**Cobalt vacancies: density of states near the Fermi level, defect formation energy, maximum shift of a host atom and outward shift of the neighbours**

Table of density of states near the Fermi level, defect formation energy, maximum shift of a host atom and outward shift of the neighbours for 8 cobalt vacancies. The calculations were done in VASP 6.6.1 with PBEsol.

```
crystal  crystal structure                                                                                         defect  DOS within 0.4 eV of the Fermi level (states/eV per atom)  defect formation energy (eV)  max. shift of a host atom (Å)  mean outward shift of neighbours (Å)
CoNiSi4               R-3m                                                                   Co vacancy, cell of 23 atoms                                                        0.3                          3.14                            0.1                                -0.044
TaCo6W              P4/mmm  Co vacancy (next to 8 Co and 4 Ta), −3.6% biaxial strain in the (001) plane, cell of 31 atoms                                                        0.9                          1.59                            0.1                                -0.025
TaNbCo6              P-6m2                                                     Co vacancy (site 2 of 2), cell of 23 atoms                                                        1.1                          2.11                            0.1                                -0.012
TaCo2Ru             P4/mmm                                                                   Co vacancy, cell of 31 atoms                                                        1.1                          2.36                            0.1                                -0.010
Al2CoCu             P4/mmm                                                                   Co vacancy, cell of 31 atoms                                                        0.4                          1.02                            0.1                                -0.059
Al2CoRh             P4/mmm                                                                   Co vacancy, cell of 31 atoms                                                        0.3                          1.13                            0.1                                -0.054
Al2CoIr             P4/mmm                                                                   Co vacancy, cell of 31 atoms                                                        0.3                          1.12                            0.0                                -0.049
CoNi                P4/mmm                                                                   Co vacancy, cell of 31 atoms                                                        1.2                          1.71                            0.0                                -0.017
```

Roughly speaking, density of states near the Fermi level follows outward shift of the neighbours: a larger outward shift of the neighbours mostly goes with a higher density of states near the Fermi level. Not every pair follows it. For the Co vacancy in CoNiSi4 the outward shift of the neighbours is -0.044 Å and for the Co vacancy in Al2CoCu it is -0.059 Å, but the density of states near the Fermi level of the Co vacancy in CoNiSi4 (0.3 states/eV per atom) is lower than that of the Co vacancy in Al2CoCu (0.4 states/eV per atom). On average, the density of states near the Fermi level is 0.3 states/eV per atom for the 3 crystals that contain aluminium and 0.9 states/eV per atom for the others. All defects here are neutral. Their energies refer to atoms exchanged with the pure elements.